Table entries give the density, volume per atom and maximum zone-centre phonon frequency without LO shift for 7 crystals of space group R-3m that contain sulfur. These values come from MACE-MPA-0 calculations carried out in MACE. Unlike the other columns, the mean atomic mass comes from the formula alone.

```json
[
  {"crystal": "Sc3S2", "density (g/cm³)": 3.388, "volume per atom (Å³)": 19.504, "mean atomic mass (u)": 39.8, "max. phonon at Γ, no LO shift (cm⁻¹)": 309},
  {"crystal": "InAgS2", "density (g/cm³)": 5.822, "volume per atom (Å³)": 20.451, "mean atomic mass (u)": 71.7, "max. phonon at Γ, no LO shift (cm⁻¹)": 246},
  {"crystal": "NaPt2S3", "density (g/cm³)": 6.728, "volume per atom (Å³)": 20.951, "mean atomic mass (u)": 84.9, "max. phonon at Γ, no LO shift (cm⁻¹)": 323},
  {"crystal": "MoSn3S8", "density (g/cm³)": 4.205, "volume per atom (Å³)": 23.318, "mean atomic mass (u)": 59.0, "max. phonon at Γ, no LO shift (cm⁻¹)": 299},
  {"crystal": "ZrSn3S8", "density (g/cm³)": 4.032, "volume per atom (Å³)": 24.154, "mean atomic mass (u)": 58.7, "max. phonon at Γ, no LO shift (cm⁻¹)": 319},
  {"crystal": "PbSnS2", "density (g/cm³)": 6.185, "volume per atom (Å³)": 26.177, "mean atomic mass (u)": 97.5, "max. phonon at Γ, no LO shift (cm⁻¹)": 218},
  {"crystal": "Sn2Te3S", "density (g/cm³)": 5.728, "volume per atom (Å³)": 31.515, "mean atomic mass (u)": 108.7, "max. phonon at Γ, no LO shift (cm⁻¹)": 219}
]
```

The density ranges from 3.388 g/cm³ for Sc3S2 to 6.728 g/cm³ for NaPt2S3. The table shows a tendency for the mean atomic mass to grow as the density grows. NaPt2S3 and Sn2Te3S run against this tendency. NaPt2S3 has the higher density (6.728 g/cm³ against 5.728 g/cm³), yet its mean atomic mass is lower (84.9 u against 108.7 u). The heavier atoms of Sn2Te3S would, taken alone, make it denser than NaPt2S3. Its atoms, however, take up more room. The volume per atom is 31.515 Å³ for Sn2Te3S and 20.951 Å³ for NaPt2S3. Since density is mean atomic mass over volume per atom, this difference decides the outcome. InAgS2 and Sn2Te3S have nearly the same density, at 5.822 g/cm³ and 5.728 g/cm³. Their mean atomic masses, however, differ clearly: 71.7 u and 108.7 u.